**Electron affinity and minimum direct gap across single layers**

What follows are the calculated electron affinity and minimum direct gap of 11 single layers. The method was PBEsol, and the program was Quantum ESPRESSO 7.5. A separate method, PBE+D3(BJ), was used to relax the structures first.

| crystal | electron affinity (eV) | minimum direct gap (eV) |
|---|---|---|
| TaVO5 | 6.739 | 2.16 |
| ZrSnS4 | 6.335 | 0.81 |
| TiSeS | 5.757 | 0.78 |
| SI2O6 | 5.312 | 2.24 |
| TiS3 | 5.185 | 0.22 |
| ZrNCl | 4.815 | 2.10 |
| PtSnSe4 | 4.684 | 1.22 |
| PtSe2 | 4.364 | 1.52 |
| HfNCl | 4.315 | 2.51 |
| MoSe2 | 3.776 | 1.57 |
| WSe2 | 3.486 | 1.67 |

For this set of crystals, the minimum direct gap does not track the electron affinity. A similar electron affinity does not guarantee a similar minimum direct gap. PtSe2 and HfNCl show this, with electron affinity values of 4.364 eV and 4.315 eV but minimum direct gap values of 1.52 eV and 2.51 eV. The mean minimum direct gap comes to 1.01 eV for the 4 crystals that contain sulfur. It comes to 1.82 eV for all the others. The minimum direct gap spans a range from 0.22 eV for TiS3 to 2.51 eV for HfNCl.